## Calculated formation energy and bulk modulus of crystals of space group P4/mmm

The following table gives formation energy and bulk modulus for 15 crystals of space group P4/mmm. Each value is a calculated one. The method is PET-OMat-S, and the program is UPET.

```
crystal	formation energy (eV/atom)	bulk modulus (GPa)
GaIrRe6	0.10	291
CrMoC2	0.13	247
TiCo2W	-0.12	212
Ni3Pd	0.03	191
Mn4Fe5Pt	0.05	171
CoRuSi4	-0.35	156
GdYN2	-1.71	149
Al4CoNiCu2	-0.43	138
Nb3Al5	-0.30	136
NbZn2Fe	0.00	126
Li5MoP2N	-0.51	82
ScAlAs2	-0.70	80
BaZrGa6	-0.25	55
Cs2CdPbBr5Cl	-1.44	22
CsSnBrCl2	-1.54	21
```

GaIrRe6 has the highest bulk modulus in the table, 291 GPa. CsSnBrCl2 has the lowest, 21 GPa. There is a trend between the formation energy and the bulk modulus. Crystals with a higher formation energy mostly show a higher bulk modulus. An exception is BaZrGa6. Its formation energy of -0.25 eV/atom is higher than the -1.71 eV/atom of GdYN2. Its bulk modulus of 55 GPa is lower than the 149 GPa of GdYN2.